### On the formation energy, shear modulus and longitudinal speed of sound of crystals of space group I4_1/amd that contain oxygen

Listed below are the formation energy, shear modulus and longitudinal speed of sound of 6 crystals of space group I4_1/amd that contain oxygen, each of them calculated at the PBE level with the unnamed plane-wave code.

```
crystal	formation energy (eV/atom)	shear modulus (GPa)	longitudinal speed of sound (km/s)
TiO2	-3.049	55.8	8.2
HfSiO4	-3.138	103.6	7.2
HfO2	-3.465	47.6	5.5
CaWO4	-2.641	24.7	4.5
SrWO4	-2.670	22.1	4.1
WPbO4	-1.922	16.8	3.4
```

In most cases, a crystal whose shear modulus is higher than that of another also has the higher longitudinal speed of sound of the two, though some pairs depart from this pattern. The comparison between HfSiO4 and TiO2 does not fit this picture. The shear modulus of HfSiO4 is 103.6 GPa, higher than the 55.8 GPa of TiO2, but the longitudinal speed of sound of HfSiO4 is lower, at 7.2 km/s compared with 8.2 km/s. Taken as a group, the 3 crystals that contain tungsten show a mean longitudinal speed of sound of 4.0 km/s, compared with 7.0 km/s for the others. Of all the crystals listed, TiO2 shows the highest longitudinal speed of sound (8.2 km/s), while the lowest longitudinal speed of sound belongs to WPbO4 (3.4 km/s).